This table holds density, volume per atom and degree of spin polarisation near the Fermi level for 15 crystals of two elements. The values come from r2SCAN calculations in VASP.

```
crystal,density (g/cm³),volume per atom (Å³),degree of spin polarisation (%)
Ag4Mo (I4/m),10.04,17.449,7.90
MnAs (NiAs type),6.22,17.348,12.43
MnGa (P4/mmm),7.62,13.585,22.73
Co7Ir3 (P3m1),13.53,12.143,37.67
VAu3 (Cu3Au type),15.55,17.137,44.26
TiAu2 (I4/mmm),14.47,16.899,44.92
AlCo (CsCl type),6.35,11.232,56.66
MnNi3 (I4/mmm),8.54,11.227,59.92
FeCo3 (P4/mmm),8.73,11.064,63.34
CoRh (R-3m),10.60,12.680,63.63
Co2Ni (CdI2 type),9.20,10.620,70.02
CoPd3 (P6_3/mmc),11.04,14.216,74.65
CoRh (CsCl type),10.37,12.963,75.18
LuCo5 (P6/mmm),9.71,13.385,75.21
GdAs (rock salt),7.56,25.492,76.90
```

The degree of spin polarisation near the Fermi level is highest for GdAs (76.90 %) and lowest for Ag4Mo (7.90 %). No clear trend links volume per atom and degree of spin polarisation near the Fermi level across these crystals. Averaged over the 8 crystals that contain cobalt, the degree of spin polarisation near the Fermi level is 64.55 %. The remaining crystals average 38.44 %. MnGa and LuCo5 have nearly the same volume per atom (13.585 Å³ and 13.385 Å³) but clearly different degree of spin polarisation near the Fermi level: 22.73 % against 75.21 %.